# Substitution energy and change in volume per atom of aluminium-doped crystals that contain germanium

Here are 16 aluminium-doped crystals that contain germanium. Their substitution energy and change in volume per atom were calculated with PET-MAD-S 1.6 in UPET.

```
crystal      crystal structure                                                               defect  substitution energy (eV)  change in volume (%)
Ge4Sn3Te6Se                 Cm                                           Al-doped, cell of 42 atoms                    -0.499                -1.135
Si3Ge4Sn                  Amm2    Al-doped, −2% biaxial strain in the (001) plane, cell of 32 atoms                    -0.387                -0.747
Si2GeN4                   Imma                                           Al-doped, cell of 28 atoms                    -2.196                -0.534
Ge3C                       R3m                                           Al-doped, cell of 28 atoms                    -1.463                -0.475
Ge7SnC4                     Cm                                           Al-doped, cell of 36 atoms                    -0.892                -0.019
SrLi2GeS4                I-42m  Al-doped, +0.8% biaxial strain in the (001) plane, cell of 32 atoms                    -1.044                 0.063
SiGe11                      Cm                                           Al-doped, cell of 24 atoms                    -0.037                 0.216
Si5Ge9                     R3m                                           Al-doped, cell of 42 atoms                     0.105                 0.220
Ni3IrSi3Ge                  Pm                                           Al-doped, cell of 32 atoms                    -0.166                 0.358
Hf5Ge3                P6_3/mcm                                           Al-doped, cell of 32 atoms                     0.850                 0.364
SiGe3                     P3m1                                           Al-doped, cell of 36 atoms                     0.262                 0.464
Si4GeC5                   P3m1                                           Al-doped, cell of 40 atoms                     1.074                 0.889
Si7Ge5                      Cm                                           Al-doped, cell of 24 atoms                     0.520                 0.940
Si13Ge3                     Cm                                           Al-doped, cell of 32 atoms                     0.539                 0.943
Si7Ge3                      Cm                                           Al-doped, cell of 30 atoms                     0.487                 1.109
SiGe                        Pm                                           Al-doped, cell of 24 atoms                     0.479                 1.421
```

A higher substitution energy usually goes with a larger change in volume per atom. One exception is Al-doped Hf5Ge3. Its substitution energy is higher than that of Al-doped SiGe (0.850 eV vs 0.479 eV), but its change in volume per atom is smaller (0.364 % vs 1.421 %). Al-doped SiGe has the largest change in volume per atom (1.421 %), Al-doped Ge4Sn3Te6Se the smallest (-1.135 %).